The table lists substitution energy and distance to the site's neighbours for 10 sulfur-doped crystals, all calculated with MACE-MPA-0 in MACE.

| crystal | crystal structure | defect | substitution energy (eV) | mean distance to neighbours (Å) |
|---|---|---|---|---|
| GaInAs2 | R3m | S-doped, cell of 28 atoms | -0.4 | 2.589 |
| Sc5PN4 | R-3m | S-doped, cell of 40 atoms | 0.9 | 2.444 |
| Ga2PN | P3m1 | S-doped, cell of 32 atoms | -0.6 | 2.427 |
| Sc3AlN4 | Pm-3m | S-doped, cell of 32 atoms | 1.7 | 2.384 |
| TaNb2N3 | Cm | S-doped, cell of 36 atoms | 2.4 | 2.364 |
| Ta2O5 | Cmmm | S-doped, cell of 42 atoms | 4.3 | 2.301 |
| Si3Ge3N8 | Imm2 | S-doped, cell of 28 atoms | 3.6 | 2.193 |
| WP2 | Cmc2_1 | S-doped, cell of 36 atoms | 0.5 | 2.112 |
| ZrSiO4 | I4_1/amd | S-doped, cell of 48 atoms | 4.6 | 2.007 |
| BN | – | S-doped, sheet, cell of 32 atoms | 3.3 | 1.871 |

The largest distance to the site's neighbours was found for S-doped GaInAs2, at 2.589 Å. The smallest distance to the site's neighbours was that of S-doped BN, at 1.871 Å. A tendency showed between substitution energy and distance to the site's neighbours: as one rose, the other mostly fell. Against this tendency, S-doped TaNb2N3 had a higher substitution energy than S-doped WP2 (2.4 eV and 0.5 eV) but a larger distance to the site's neighbours (2.364 Å and 2.112 Å).